**Calculated gap between filled and empty levels and distance to the site's neighbours for antimony-doped crystals that contain phosphorus**

For each of 7 antimony-doped crystals that contain phosphorus, the gap between filled and empty levels and distance to the site's neighbours were calculated with PBEsol in Quantum ESPRESSO and entered in the table below.

```
crystal     crystal structure                      defect  gap between filled and empty levels (eV)  mean distance to neighbours (Å)
AlGaIn3P5                 R3m  Sb-doped, cell of 40 atoms                                      0.00                           2.6336
In3AsP2                  P3m1  Sb-doped, cell of 24 atoms                                      0.00                           2.7493
CaCd2P2                 P-3m1  Sb-doped, cell of 30 atoms                                      0.00                           2.8878
Al4Ga2As5P                 Cm  Sb-doped, cell of 36 atoms                                      0.87                           2.5875
Ga4AsP3                 P-43m  Sb-doped, cell of 32 atoms                                      0.94                           2.5562
AlGaInP3                 Imm2  Sb-doped, cell of 30 atoms                                      1.30                           2.6562
NaPN2                   I-42d  Sb-doped, cell of 32 atoms                                      3.46                           1.9566
```

The gap between filled and empty levels and the distance to the site's neighbours broadly run against each other: crystals whose gap between filled and empty levels is larger mostly have a smaller distance to the site's neighbours. An exception is Sb-doped AlGaInP3: its gap between filled and empty levels is larger than that of Sb-doped Al4Ga2As5P (1.30 eV against 0.87 eV), yet its distance to the site's neighbours is larger (2.6562 Å against 2.5875 Å).